### Results for crystals of three elements: formation energy, elastic constant C33 and Poisson's ratio

Below are formation energy, elastic constant C33 and Poisson's ratio for 11 crystals of three elements. These are calculated values, obtained with PBEsol in the unnamed plane-wave code.

```
crystal             formation energy (eV/atom)  C33 (GPa)  Poisson's ratio
Hf2GaC (R-3m)                            -0.80        252            0.229
Y2ZnPt (P4/mmm)                          -0.78        117            0.304
CdPbAs2 (I-42d)                           0.07         66            0.329
BeCd4Se5 (I-4)                           -0.60         74            0.342
GaIrO4 (I4_1md)                          -1.28        457            0.319
LiCdBi (P4/nmm)                          -0.23         47            0.329
Ti3SiC2 (P6_3/mmc)                       -0.93        370            0.195
Al4Ni3Ru (P4/mmm)                        -0.69        264            0.276
ScNbB4 (P6/mmm)                          -0.96        436            0.127
NiAgSn2 (P-3m1)                          -0.16        147            0.328
YTaN2 (P6_3/mmc)                         -1.63        521            0.228
```

BeCd4Se5 has the highest Poisson's ratio in the table, at 0.342. ScNbB4 has the lowest, at 0.127. Where the elastic constant C33 is higher, the Poisson's ratio is mostly lower. Compare GaIrO4 with Hf2GaC. The elastic constant C33 is 457 GPa for GaIrO4 and 252 GPa for Hf2GaC. The Poisson's ratio is 0.319 for GaIrO4 and 0.229 for Hf2GaC, so GaIrO4 has the higher Poisson's ratio despite its higher elastic constant C33. YTaN2 and ScNbB4 also break the trend. The elastic constant C33 is higher for YTaN2: 521 GPa against 436 GPa. The Poisson's ratio of YTaN2 is nevertheless higher than that of ScNbB4, at 0.228 against 0.127. Averaged over the 3 crystals that contain cadmium, the Poisson's ratio is 0.333. Over the remaining crystals it is 0.251.